### Data set of band gap and electron affinity for sheets that contain selenium

The table below contains 16 sheets that contain selenium. For each of them it gives the band gap and electron affinity, which were calculated with r2SCAN+rVV10 using VASP. All crystal structures in this set come from an earlier relaxation with PBE+D3(BJ).

| crystal | form | band gap (eV) | electron affinity (eV) |
|---|---|---|---|
| PtSe2 | parallel, Se over a deeper Se | 0.353 | 4.7 |
| SnSe2 | 2 layers | 0.927 | 5.3 |
| Al2SeS | 2 layers | 1.972 | 4.1 |
| Bi4Te4SeS | single layer | 1.200 | 4.4 |
| ZrSeS | 4 layers | 0.372 | 5.9 |
| HfSe2 | 2 layers | 0.742 | 5.1 |
| ZrSe2 | 5 layers | 0.461 | 5.4 |
| WSe2 | single layer | 1.784 | 3.5 |
| GeAsSe | 2 layers | 1.959 | 3.9 |
| Pt2Se3S | single layer | 0.361 | 4.7 |
| GaSe | single layer | 2.506 | 3.6 |
| BiSb3Te5Se | single layer | 0.869 | 4.2 |
| HfSeS | 3 layers | 0.892 | 5.1 |
| MoSe2 | 3 layers | 1.022 | 4.2 |
| Bi2Se3 | 3 layers | 0.592 | 5.1 |
| Bi2Se2S | single layer | 1.276 | 5.0 |

In most cases, a crystal whose band gap is larger has an electron affinity that is smaller, although there are exceptions. Not every pair follows the trend. SnSe2, whose band gap is larger than that of PtSe2 (0.927 eV versus 0.353 eV), has an electron affinity of 5.3 eV, which is larger than the 4.7 eV found for PtSe2. The electron affinity ranges from 3.5 eV for WSe2 to 5.9 eV for ZrSeS.